What follows is a table of 9 single layers together with their electron affinity, band gap and ionisation energy, each value calculated with HSE06 in the unnamed code. These calculations start from structures relaxed in a preceding step with rVV10.

| crystal | electron affinity (eV) | band gap (eV) | ionisation energy (eV) |
|---|---|---|---|
| SnO | 2.579 | 3.4 | 5.981 |
| HfTiGe2Te8 | 3.990 | 1.2 | 5.142 |
| PbBr2 | 4.003 | 3.7 | 7.750 |
| CoCl2 | 4.034 | 4.2 | 8.259 |
| Sc2TeSe2 | 4.398 | 1.9 | 6.253 |
| GeSnSb4Se8 | 4.846 | 0.8 | 5.654 |
| TiGaCl6 | 4.855 | 2.2 | 7.018 |
| Sc2Ge2Se5 | 4.965 | 1.4 | 6.383 |
| GeSnBi4S8 | 5.205 | 1.2 | 6.399 |

For most pairs of crystals in the table, the one whose ionisation energy is higher also has the larger band gap. One exception is GeSnBi4S8 compared with SnO. Although the ionisation energy of GeSnBi4S8 is higher, at 6.399 eV against 5.981 eV, its band gap of 1.2 eV is smaller than the 3.4 eV of SnO. The 4 crystals that contain germanium have a mean ionisation energy of 5.894 eV, while the remaining crystals average 7.052 eV. Among all entries, CoCl2 shows the highest ionisation energy and HfTiGe2Te8 the lowest ionisation energy, with values of 8.259 eV and 5.142 eV respectively.